This entry collects the minimum direct gaps of 8 crystals that contain nitrogen. The values are results of revPBE+D3(BJ) calculations performed with GPAW. Before these calculations, the structures were relaxed with a different method, PBE. The mean atomic mass given in the table is determined by the composition alone and does not derive from the calculations.

| crystal | mean atomic mass (u) | minimum direct gap (eV) |
|---|---|---|
| Al4GaBN6 (Cm) | 23 | 3.5 |
| MgGeN2 (R-3m) | 31 | 2.8 |
| Ga3AlN4 (P3m1) | 37 | 2.3 |
| Ga3AlN4 (Cm) | 37 | 2.1 |
| GaN (wurtzite) | 42 | 1.8 |
| Al2GaInN4 (P-42m) | 37 | 1.8 |
| ZnGeN2 (R-3m) | 42 | 1.0 |
| GaInN2 (P3m1) | 53 | 0.3 |

The largest minimum direct gap in the table belongs to Al4GaBN6 (3.5 eV). The smallest is that of GaInN2 (0.3 eV). The minimum direct gap generally decreases as the mean atomic mass increases. Where the mean atomic mass is higher, the minimum direct gap is for the most part smaller.